Crystals of space group R3 that contain oxygen, elastic constant C11, formation energy and elastic constant C13

For 13 crystals of space group R3 that contain oxygen we now have elastic constant C11, formation energy and elastic constant C13, calculated at the MACE-MPA-0 level in MACE. They are all in the table.

```
crystal         C11 (GPa)  formation energy (eV/atom)  C13 (GPa)
AlBi3O6             125.1                     -1.7060         44
La5AlO9             153.6                     -3.4897         78
Li2BiSbO6           176.9                     -1.5912         13
Na2Li2Ta3NbO12      191.0                     -2.7704         59
LiTiSnBiO6          199.5                     -2.1250         61
LiTa2AgO6           208.7                     -2.4994         69
LaLuScAlO6          262.1                     -3.4362         59
Cu4SiGeSn2O12       284.5                     -1.3617        130
Mg2TiSnO6           286.8                     -2.6463         83
MgHfZnSiO6          310.4                     -2.7595         67
LaScAlGaO6          316.2                     -3.0762         91
MgHfAl2O6           337.1                     -3.2034         82
AlGa3O6             381.3                     -2.2820        120
```

- The formation energy of Cu4SiGeSn2O12 is highest in the table at -1.3617 eV/atom, while that of La5AlO9 is lowest at -3.4897 eV/atom.
- Knowing the elastic constant C11 here doesn't tell you much about the formation energy.
- Cu4SiGeSn2O12 and Mg2TiSnO6 have nearly the same elastic constant C11 (284.5 GPa and 286.8 GPa) but clearly different formation energies: -1.3617 eV/atom and -2.6463 eV/atom.
- Splitting the table: the 3 crystals that contain lanthanum average -3.3340 eV/atom in formation energy, the rest -2.2945 eV/atom.